Fermi velocity, volume per atom and density of crystals of two elements

We ran SCAN calculations in VASP for 14 crystals of two elements, and the table gives their Fermi velocity, volume per atom and density. The mean atomic mass is fixed by the chemical formula rather than computed.

| crystal | structure | mean Fermi velocity (×10⁵ m/s) | mean atomic mass (u) | volume per atom (Å³) | density (g/cm³) |
|---|---|---|---|---|---|
| ZrPd3 | Cu3Au type | 2.744 | 102.62 | 15.8 | 10.783 |
| SrTl | CsCl type | 8.666 | 146.00 | 32.7 | 7.405 |
| InPb | CsCl type | 13.399 | 161.01 | 28.6 | 9.364 |
| ReW | CsCl type | 6.968 | 185.03 | 15.1 | 20.410 |
| YAg | CsCl type | 6.277 | 98.39 | 23.5 | 6.963 |
| NbAs | rock salt | 5.805 | 83.91 | 18.1 | 7.705 |
| GaPb | I-4m2 | 11.021 | 138.46 | 25.2 | 9.136 |
| InAg | P3m1 | 9.868 | 111.34 | 20.8 | 8.900 |
| NbW | Cmme | 6.345 | 138.37 | 16.7 | 13.784 |
| Al2Ga | CdI2 type | 14.183 | 41.23 | 16.4 | 4.180 |
| AuS | rock salt | 10.769 | 114.52 | 17.5 | 10.847 |
| In2Si | antifluorite | 9.046 | 85.91 | 25.0 | 5.709 |
| MoSi2 | fluorite | 4.468 | 50.71 | 16.3 | 5.155 |
| ScAu | CsCl type | 6.842 | 120.96 | 19.0 | 10.592 |

- The density ranges from 4.180 g/cm³ for Al2Ga up to 20.410 g/cm³ for ReW.
- The density and the mean atomic mass tend to rise together: a higher density usually comes with a higher mean atomic mass.
- Compare ZrPd3 with SrTl. With 10.783 g/cm³, ZrPd3 has a higher density than SrTl (7.405 g/cm³), and still its mean atomic mass of 102.62 u is lower than that of SrTl, which is 146.00 u.
- The lower density of SrTl comes from its larger volume per atom: 32.7 Å³ for SrTl and 15.8 Å³ for ZrPd3. This outweighs the heavier atoms of SrTl.